The table lists volume per atom and density for 7 crystals of three elements, calculated with MACE-MPA-0 in MACE. Unlike the other columns, mean atomic mass follows directly from the formula.

```
crystal	volume per atom (Å³)	density (g/cm³)	mean atomic mass (u)
MoSi7C8 (R3m)	10.79	3.7	24.29
FeSn2H6 (Fm-3m)	10.58	5.2	33.26
ZnNiO2 (R-3m)	9.88	6.6	39.02
V3In3N8 (Pm)	14.93	4.8	43.52
VSiGe (F222)	13.57	6.2	50.55
BaMgSi (P4/nmm)	28.59	3.7	63.24
Pd2PbO3 (Cmmm)	15.25	8.5	78.01
```

Where the volume per atom is larger, the mean atomic mass is usually higher too. MoSi7C8 and ZnNiO2 go against this: MoSi7C8 has the larger volume per atom (10.79 Å³ against 9.88 Å³), yet its mean atomic mass is lower, 24.29 u against 39.02 u. The volume per atom is largest for BaMgSi at 28.59 Å³ and smallest for ZnNiO2 at 9.88 Å³.